### Computed minimum direct gap and mean nearest-neighbour distance in crystals of space group Pm that contain selenium

Here you find 8 crystals of space group Pm that contain selenium with their minimum direct gap and mean nearest-neighbour distance, all calculated with LDA using SIESTA.

\begin{tabular}{lrr}
\hline
crystal & minimum direct gap (eV) & mean nearest-neighbour distance (Å) \\
\hline
Mo4SeS7 & 1.307 & 2.3982 \\
W4SeS7 & 1.358 & 2.4033 \\
Al8Te3Se3S2 & 0.781 & 2.4388 \\
Mo4TeSe6S & 1.007 & 2.5077 \\
ZnCd3Se4 & 0.691 & 2.5257 \\
In4SeS3 & 1.273 & 2.5521 \\
ZrHfSe2S2 & 0.435 & 2.5522 \\
In4Te2SeS & 0.217 & 2.6540 \\
\hline
\end{tabular}

I see a tendency for minimum direct gap and mean nearest-neighbour distance to move in opposite directions, with some exceptions. Compare In4SeS3 with Al8Te3Se3S2: with minimum direct gap values of 1.273 eV and 0.781 eV, the minimum direct gap of In4SeS3 is larger. Its mean nearest-neighbour distance, however, is larger, at 2.5521 Å against 2.4388 Å.